## Computed density, formation energy and volume per atom of selected crystals of space group Cm

For 14 crystals of space group Cm, the density, formation energy and volume per atom were calculated with VASP at the PBEsol level. The results are given in the table. The mean atomic mass is not a result of the calculations but follows directly from the chemical formula.

```
crystal       density (g/cm³)  formation energy (eV/atom)  volume per atom (Å³)  mean atomic mass (u)
InAu                     12.5                     -0.0828                20.721                 155.9
HfTi                      9.8                      0.0381                19.157                 113.2
In3Ag3TeSe5               7.3                     -0.2958                22.461                  99.2
HfSeS                     6.9                     -1.4583                23.328                  96.5
Zn2Sn2Te3Se               6.5                     -0.2617                26.469                 103.7
InSb3Te4Se2               6.4                     -0.1988                29.688                 114.8
HfGe3O8                   6.2                     -2.1043                11.735                  43.7
Sn2Sb2Te3Se2              6.2                     -0.2021                30.574                 113.5
TiNb2WO8                  6.1                     -2.5261                12.467                  45.5
MgZn6SnO8                 5.5                     -1.5488                12.542                  41.5
AlGaIn3As5                5.2                     -0.2563                25.899                  81.6
Zr4Te3SeS4                5.2                     -1.2626                25.448                  79.6
Al5Sb4As                  4.1                     -0.1617                28.013                  69.7
Y2VAlO7                   4.0                     -3.1940                13.928                  33.4
```

The formation energy ranges from -3.1940 eV/atom for Y2VAlO7 to 0.0381 eV/atom for HfTi. Crystals with a higher mean atomic mass tend to have a higher formation energy as well. Not every pair fits. For In3Ag3TeSe5 the mean atomic mass is 99.2 u and the formation energy is -0.2958 eV/atom. For Al5Sb4As they are 69.7 u and -0.1617 eV/atom. The formation energy of In3Ag3TeSe5 is lower, although its mean atomic mass is higher.